Below are 12 crystals of space group Fm-3m. Their minimum direct gap and density were calculated with r2SCAN+D3(BJ). The program was the unnamed code. Note the difference between the columns. The mean atomic mass follows from the formula, not from the calculations.

| crystal | minimum direct gap (eV) | density (g/cm³) | mean atomic mass (u) |
|---|---|---|---|
| Ba2TaAlO6 | 4.15 | 7.65 | 57.86 |
| Ba2LuSbO6 | 4.51 | 7.64 | 66.74 |
| KLaHf2O6 | 3.27 | 7.60 | 63.10 |
| TiCd2SiO6 | 1.31 | 6.55 | 39.68 |
| Ba2LaSbO6 | 4.96 | 6.50 | 63.13 |
| Ba2YSbO6 | 4.86 | 6.49 | 58.13 |
| Ba2TiSiO6 | 2.65 | 6.38 | 44.66 |
| Ca2TiSiO6 | 2.91 | 4.15 | 25.21 |
| Na6CdI8 | 2.98 | 4.11 | 84.37 |
| Cs2SiF6 | 8.20 | 3.94 | 45.32 |
| Na6CdBr8 | 3.98 | 3.66 | 59.31 |
| Na6CdCl8 | 4.89 | 2.59 | 35.60 |

The largest minimum direct gap in the table belongs to Cs2SiF6, at 8.20 eV. The smallest belongs to TiCd2SiO6, at 1.31 eV. Compare the mean atomic mass with the minimum direct gap. No clear pattern appears. The series Na6CdCl8 4.89 eV, Na6CdBr8 3.98 eV, Na6CdI8 2.98 eV replaces one element by the next one down the group. Each step lowers the minimum direct gap. 3 crystals in the table contain titanium. Their mean minimum direct gap is 2.29 eV. The mean for the others is 4.64 eV.